## Computed values of ionisation energy, band gap and electron affinity for films that contain phosphorus

GPAW calculations at the PW91 level were carried out for 8 films that contain phosphorus, and the resulting ionisation energy, band gap and electron affinity are tabulated below. All crystal structures had first been relaxed with PBEsol before the values were calculated.

| crystal | crystal structure | film | ionisation energy (eV) | band gap (eV) | electron affinity (eV) |
|---|---|---|---|---|---|
| Al2AsP(11-20) | R3m | 17.8 Å | 5.4 | 1.010 | 4.363 |
| In3As2P(010) | Imm2 | 19.2 Å | 4.8 | 0.581 | 4.243 |
| In3AsP2(11-20) | P3m1 | 10.5 Å | 5.1 | 0.967 | 4.124 |
| Ga2InAs2P(11-20) | P3m1 | 8.1 Å | 5.1 | 1.146 | 3.971 |
| GaIn2As2P(11-20) | P3m1 | 8.3 Å | 5.1 | 1.106 | 3.960 |
| GaAlP2(010) | Pmc2_1 | 20.0 Å | 5.5 | 1.641 | 3.834 |
| ZnP2(001) | P4_12_12 | 18.4 Å | 5.0 | 1.414 | 3.596 |
| Li3PS4(100) | I-42m | 11.1 Å | 5.8 | 2.277 | 3.475 |

- The largest band gap in the table is found for Li3PS4(100) (2.277 eV), the smallest for In3As2P(010) (0.581 eV).
- Crystals with a larger band gap tend to have a smaller electron affinity.
- An exception is formed by Al2AsP(11-20) and In3As2P(010): the band gap of Al2AsP(11-20) (1.010 eV) is larger than that of In3As2P(010) (0.581 eV), yet its electron affinity (4.363 eV) is larger than that of In3As2P(010) (4.243 eV).